Each row of the table is one of 6 crystals that contain selenium, and the columns give the volume per atom, density, formation energy and density of states near the Fermi level. These numbers were not measured but calculated, with vdW-DF-cx in SIESTA 5.4.2.

| crystal | structure | volume per atom (Å³) | density (g/cm³) | formation energy (eV/atom) | DOS within 0.2 eV of the Fermi level (states/eV per atom) |
|---|---|---|---|---|---|
| Fe4Te3Se | P4mm | 20.2 | 7.1 | 0.02 | 0.665 |
| TaMoSe4 | P-6m2 | 21.1 | 7.8 | -0.76 | 0.439 |
| AlAgSe2 | R3m | 25.5 | 4.8 | -0.40 | 0.147 |
| PtMoSe4 | P-6m2 | 20.6 | 8.2 | -0.28 | 0.552 |
| PtWTe2Se2 | Pm | 23.7 | 9.3 | -0.09 | 0.459 |
| WMoSe6 | Amm2 | 23.9 | 6.5 | 0.00 | 0.455 |

The crystal with the highest density of states near the Fermi level is Fe4Te3Se (0.665 states/eV per atom), and the one with the lowest density of states near the Fermi level is AlAgSe2 (0.147 states/eV per atom). In this table, a higher density of states near the Fermi level mostly comes with a smaller volume per atom. We should read this as a tendency, since not every pair of crystals follows it. PtWTe2Se2 does not follow this pattern. Its density of states near the Fermi level of 0.459 states/eV per atom is higher than the 0.439 states/eV per atom of TaMoSe4, yet its volume per atom, 23.7 Å³, is larger than that of TaMoSe4 (21.1 Å³).